## Overview of the calculated gap between filled and empty levels, outward shift of the neighbours, maximum shift of a host atom and maximum atomic spin moment of point defects in crystals that contain silicon

Listed below are the gap between filled and empty levels, outward shift of the neighbours, maximum shift of a host atom and maximum atomic spin moment of 6 point defects in crystals that contain silicon, as calculated with PBEsol in VASP 6.6.1.

| crystal | crystal structure | defect | gap between filled and empty levels (eV) | mean outward shift of neighbours (Å) | max. shift of a host atom (Å) | max. spin moment of an atom (μB) |
|---|---|---|---|---|---|---|
| Si5GeN8 | Pm | Si vacancy (site 2 of 5), cell of 27 atoms | 0.0 | 0.065 | 0.124 | 0.66 |
| Si3Ge3N8 | P-6 | Ge vacancy, cell of 27 atoms | 0.0 | 0.025 | 0.185 | 0.60 |
| MgSiN2 | I-42d | Mg-on-Si antisite, cell of 32 atoms | 0.0 | 0.255 | 0.265 | 0.23 |
| Zr3Si3N8 | R3 | N vacancy (next to 3 Si), cell of 27 atoms | 0.0 | 0.018 | 0.177 | 0.07 |
| YScSi2O7 | C2 | Si vacancy, cell of 32 atoms | 0.2 | -0.091 | 0.908 | 0.53 |
| Hf3Si3N8 | R3 | N vacancy (next to 1 Si), cell of 27 atoms | 0.4 | -0.094 | 0.564 | 0.23 |

Values of the maximum shift of a host atom range from 0.124 Å for the Si vacancy in Si5GeN8 to 0.908 Å for the Si vacancy in YScSi2O7. In most cases, the maximum shift of a host atom is larger where the gap between filled and empty levels is larger. One deviation is seen for the N vacancy in Hf3Si3N8 compared with the Si vacancy in YScSi2O7: the gap between filled and empty levels is larger for the N vacancy in Hf3Si3N8 (0.4 eV) than for the Si vacancy in YScSi2O7 (0.2 eV), whereas the maximum shift of a host atom of the N vacancy in Hf3Si3N8 (0.564 Å) is smaller than that of the Si vacancy in YScSi2O7 (0.908 Å).